**Computed band gaps for crystals of space group P-3m1**

The table below collects the band gaps for 12 crystals of space group P-3m1, computed with HSE06 in VASP. One thing to keep in mind is that the structures were relaxed beforehand with a different method, PBE. Mean atomic mass is different: there is no calculation behind it, just the chemical formula.

| crystal | mean atomic mass (u) | band gap (eV) |
|---|---|---|
| Y2O3 | 45.16 | 5.7 |
| Ca2PbCl6 | 55.56 | 5.1 |
| CsK2ScV2O8 | 34.71 | 4.6 |
| Cs2GaAgCl6 | 65.61 | 3.8 |
| K3Cr2AgO8 | 32.65 | 3.6 |
| HfTi2Pb3O9 | 69.32 | 3.3 |
| Ce2ZrO6 | 51.94 | 3.3 |
| Cs2CrAgCl6 | 63.84 | 3.1 |
| Sr2H3I | 50.86 | 3.0 |
| SrMg2N2 | 32.85 | 2.8 |
| GeSn2Te3 | 115.47 | 0.4 |
| NaLiSn4O6 | 50.06 | 0.0 |

Of all the crystals here, Y2O3 gives the largest band gap, 5.7 eV, and NaLiSn4O6 the smallest band gap, 0.0 eV. There is no obvious connection in this table between the mean atomic mass of a crystal and its band gap. Look at Sr2H3I and NaLiSn4O6. Their mean atomic mass is nearly the same (50.86 u, 50.06 u), but the band gap is not: 3.0 eV for Sr2H3I, 0.0 eV for NaLiSn4O6.